### Table of densities of states near the Fermi level for crystals of two elements

The 19 crystals of two elements in the table are listed with their densities of states near the Fermi level. These were obtained from calculations with PBEsol+SOC in VASP. The structures used here are those relaxed with PBEsol. The mean atomic mass is not a calculated result. It follows from the formula.

```
crystal   structure  mean atomic mass (u)  DOS within 0.2 eV of the Fermi level (states/eV per atom)
CdSe      NiAs type                    96                                                       0.05
WSi2         I4/mmm                    80                                                       0.09
AlB2         P6/mmm                    16                                                       0.12
AlAu           Cmmm                   112                                                       0.21
InAg3    Cu3Au type                   110                                                       0.29
CuAg         P4/mmm                    86                                                       0.29
Si2Sn         P-3m1                    58                                                       0.30
Zn3Sn    Cu3Au type                    79                                                       0.37
AlTe      rock salt                    77                                                       0.43
InTe3           R3m                   124                                                       0.59
CrMo           Cmmm                    74                                                       0.77
FeGe         P6/mmm                    64                                                       0.81
AlMo3         Fm-3m                    79                                                       0.81
AlFe3         Fm-3m                    49                                                       0.88
Rh3Mo    Cu3Au type                   101                                                       0.93
Re3Ge         Pm-3n                   158                                                       0.93
AlOs3         Fm-3m                   149                                                       0.97
PtRu3          Pmmm                   125                                                       1.01
V8Cr         I4/mmm                    51                                                       1.58
```

In this table, the density of states near the Fermi level and the mean atomic mass show no clear relation. The highest density of states near the Fermi level belongs to V8Cr (1.58 states/eV per atom), the lowest density of states near the Fermi level to CdSe (0.05 states/eV per atom).